## Data set: maximum gap near the Fermi level, change in volume per atom and distance to the site's neighbours of point defects in crystals that contain selenium

For 15 point defects in crystals that contain selenium, we report the maximum gap near the Fermi level, change in volume per atom and distance to the site's neighbours as obtained from calculations with PBEsol, run in the unnamed plane-wave code.

```
crystal      crystal structure                                                                defect  max. gap near the Fermi level (eV)  change in volume (%)  mean distance to neighbours (Å)
ZnAg2GeSe4                 I-4                                             B-doped, cell of 40 atoms                               0.253                 -2.87                            2.076
SnSeO4                    Pnma                                            In-doped, cell of 24 atoms                               0.872                 -1.34                            2.278
Na3SbSe4                 I-43m                                             S-doped, cell of 32 atoms                               1.038                 -0.60                            2.358
GaAgSe2                  I-42d                                            Al-doped, cell of 40 atoms                               0.309                 -0.10                            2.406
InCuSiSe4                  I-4                                            Ga-doped, cell of 35 atoms                               1.001                 -0.09                            2.416
ZnIn2Se4                   I-4  Al-doped, +0.75% biaxial strain in the (001) plane, cell of 35 atoms                               0.929                  0.90                            2.424
InAg2BSe4                  I-4                                            Ga-doped, cell of 32 atoms                               0.533                 -1.53                            2.447
MgSe               zinc blende                                            Mn-doped, cell of 54 atoms                               1.929                 -0.32                            2.510
Ga2Se3                      Cc                                            Cl-doped, cell of 50 atoms                               0.999                  0.88                            2.532
LuTlSe2                   R-3m                                                               12.5% P                               0.517                 -2.39                            2.737
NaCrSe2                   R-3m                                             I-doped, cell of 28 atoms                               0.611                  2.59                            2.819
Cd3Se2S                     Cm                                                              12.5% Br                               0.630                  2.45                            2.851
MgZnSe2                   R-3m                                            Br-doped, cell of 52 atoms                               0.448                  0.78                            2.864
In2SeS2                 I4_1md                                            Po-doped, cell of 40 atoms                               1.409                  1.91                            2.879
Sc2Ge2Te4Se                 Cm                                            Sn-doped, cell of 36 atoms                               0.530                  1.26                            3.036
```

The change in volume per atom ranges from -2.87 % for B-doped ZnAg2GeSe4 up to 2.59 % for I-doped NaCrSe2. Looking at the distance to the site's neighbours and the change in volume per atom side by side, the two tend to increase together: a larger distance to the site's neighbours mostly comes with a larger change in volume per atom. One departure from this trend is LuTlSe2 with 12.5% P: its distance to the site's neighbours of 2.737 Å is larger than that of Al-doped GaAgSe2 (2.406 Å), yet its change in volume per atom, -2.39 %, is smaller than the -0.10 % of Al-doped GaAgSe2. A close match in distance to the site's neighbours does not imply a close match in change in volume per atom, as the comparison of Al-doped ZnIn2Se4 and Ga-doped InAg2BSe4 shows: their distances to the site's neighbours are 2.424 Å and 2.447 Å, their changes in volume per atom 0.90 % and -1.53 %. The 3 crystals that contain silver have a mean change in volume per atom of -1.50 %, compared with 0.50 % for the rest.